Volume per atom and density of crystals that contain tin

This table reports calculated volume per atom and density for 14 crystals that contain tin. The calculations were made with SevenNet-0 in SevenNet 0.13.0. The mean atomic mass is fixed by the formula of each crystal and is therefore not a calculated result.

\begin{tabular}{lrrrr}
\hline
crystal & structure & mean atomic mass (u) & volume per atom (Å³) & density (g/cm³) \\
\hline
Sn2Pb4TeSeS4 & Amm2 & 117 & 29.419 & 6.59 \\
Si3GeSn4 & Pm & 79 & 28.018 & 4.68 \\
Zn2SnPbAs4 & Ama2 & 95 & 27.280 & 5.75 \\
In6Au2Sn & P-3m1 & 134 & 27.068 & 8.19 \\
Sn3PbS4 & Pm-3m & 86 & 25.473 & 5.64 \\
InAgAu2Sn & P3m1 & 147 & 22.524 & 10.84 \\
TiSnF6 & Fm-3m & 35 & 19.910 & 2.92 \\
NiCuSn2 & Pnnm & 90 & 18.366 & 8.13 \\
SnO2 & P3\_221 & 50 & 17.681 & 4.72 \\
Si2GeSn3N8 & Pm & 43 & 13.902 & 5.09 \\
Sr2NbSnO6 & I4/m & 48 & 13.833 & 5.80 \\
MgSnN2 & P-6m2 & 43 & 13.498 & 5.26 \\
TiSnO4 & P2\_12\_12\_1 & 38 & 12.171 & 5.24 \\
SnSiO4 & Cmmm & 35 & 10.236 & 5.70 \\
\hline
\end{tabular}

A higher mean atomic mass usually goes together with a larger volume per atom in this table. The tendency does not hold for InAgAu2Sn and Si3GeSn4. The mean atomic mass is 147 u for InAgAu2Sn and 79 u for Si3GeSn4, so it is higher for InAgAu2Sn, whereas the volume per atom of InAgAu2Sn (22.524 Å³) is smaller than that of Si3GeSn4 (28.018 Å³).